Computed maximum shift of a host atom, defect formation energy and outward shift of the neighbours for a set of lanthanum vacancies

Here the calculated maximum shift of a host atom, defect formation energy and outward shift of the neighbours are shown for 13 lanthanum vacancies. The values come from PET-OMat-S calculations carried out in UPET 0.3.1.

| crystal | crystal structure | defect | max. shift of a host atom (Å) | defect formation energy (eV) | mean outward shift of neighbours (Å) |
|---|---|---|---|---|---|
| Ca3La3Pb2 | R-3m | La vacancy, cell of 31 atoms | 0.3 | 0.914 | -0.139 |
| LaNi5 | P6/mmm | La vacancy, cell of 35 atoms | 0.3 | 4.508 | -0.087 |
| LaPd3 | Cu3Au type | La vacancy, cell of 31 atoms | 0.1 | 1.664 | -0.085 |
| La4Mg3Zn | Im-3m | La vacancy, cell of 31 atoms | 0.2 | 1.724 | -0.053 |
| LaMgGa | P-62m | La vacancy, cell of 26 atoms | 0.1 | 2.701 | -0.020 |
| LaAu2 | Imma | La vacancy, cell of 23 atoms | 0.2 | 2.893 | -0.015 |
| LaNi2Si | R-3m | La vacancy, cell of 31 atoms | 0.2 | 3.311 | -0.005 |
| LaPd5 | P6/mmm | La vacancy, cell of 35 atoms | 0.0 | 2.135 | -0.005 |
| LaAu | Cmcm | La vacancy, −0.5% biaxial strain in the (001) plane, cell of 23 atoms | 0.2 | 2.163 | 0.115 |
| LaAlH6 | R-3m | La vacancy, cell of 63 atoms | 0.2 | 8.561 | 0.117 |
| LaLuCO | R3m | La vacancy, cell of 27 atoms | 0.2 | 4.556 | 0.150 |
| La2O3 | P6/mmm | La vacancy, +2% biaxial strain in the (0001) plane, cell of 29 atoms | 0.4 | 10.133 | 0.198 |
| LaCuSeO | P4/nmm | La vacancy, cell of 31 atoms | 0.2 | 7.936 | 0.239 |

The largest outward shift of the neighbours in the table belongs to the La vacancy in LaCuSeO (0.239 Å), and the smallest to the La vacancy in Ca3La3Pb2 (-0.139 Å). The defect formation energy mostly follows the outward shift of the neighbours, so that a larger outward shift of the neighbours tends to come with a higher defect formation energy.

One exception is the La vacancy in LaPd5 compared with the La vacancy in LaNi5: its outward shift of the neighbours is larger, -0.005 Å against -0.087 Å, but its defect formation energy of 2.135 eV is lower than the 4.508 eV of the La vacancy in LaNi5. Taken together, the 3 crystals in the table that contain oxygen have a mean outward shift of the neighbours of 0.196 Å. For the other crystals, the mean is -0.018 Å. For the La vacancy in LaAu the outward shift of the neighbours is 0.115 Å, and for the La vacancy in LaAlH6 it is 0.117 Å, which is almost the same. The defect formation energy, on the other hand, is 2.163 eV for the La vacancy in LaAu and 8.561 eV for the La vacancy in LaAlH6. The defects are neutral, and their energies are for atoms exchanged with the pure elements.